**Computed Debye temperature and bulk modulus of selected crystals that contain lead**

For this report I calculated the Debye temperature and bulk modulus of 9 crystals that contain lead, using MACE-MPA-0 in MACE 0.3.16, and the results are gathered in the table below. The mean atomic mass in the table is not a calculated result, as it follows directly from the chemical formula.

| crystal | structure | mean atomic mass (u) | elastic Debye temperature (K) | bulk modulus (GPa) |
|---|---|---|---|---|
| Sc2SnPbO6 | R-3 | 51.18 | 418.93 | 128.1 |
| Fe2Co4SiPb | R-3m | 72.84 | 372.27 | 172.9 |
| PbSb2O6 | P-31m | 60.75 | 342.59 | 88.0 |
| SrHf2PbS6 | Amm2 | 84.42 | 244.25 | 53.1 |
| Si4Ge4Sn3Pb | Cm | 80.52 | 239.76 | 58.7 |
| PbTe | rock salt | 167.40 | 162.63 | 38.5 |
| ZnCoCu4Pb2Se8 | Amm2 | 89.04 | 160.64 | 47.9 |
| SnPbP2 | P2/c | 96.96 | 143.01 | 37.8 |
| MnAgPtPb | F-43m | 141.27 | 114.22 | 95.7 |

Sc2SnPbO6 comes out with the highest Debye temperature in the table, 418.93 K, whilst MnAgPtPb has the lowest Debye temperature, 114.22 K. Broadly speaking, the mean atomic mass falls as the Debye temperature rises, though there are some exceptions. PbTe goes against this. Its Debye temperature is higher than that of SnPbP2 (162.63 K against 143.01 K), yet its mean atomic mass is higher (167.40 u against 96.96 u). With nearly equal Debye temperature, 162.63 K for PbTe and 160.64 K for ZnCoCu4Pb2Se8, the two crystals still have a clearly different mean atomic mass, 167.40 u and 89.04 u.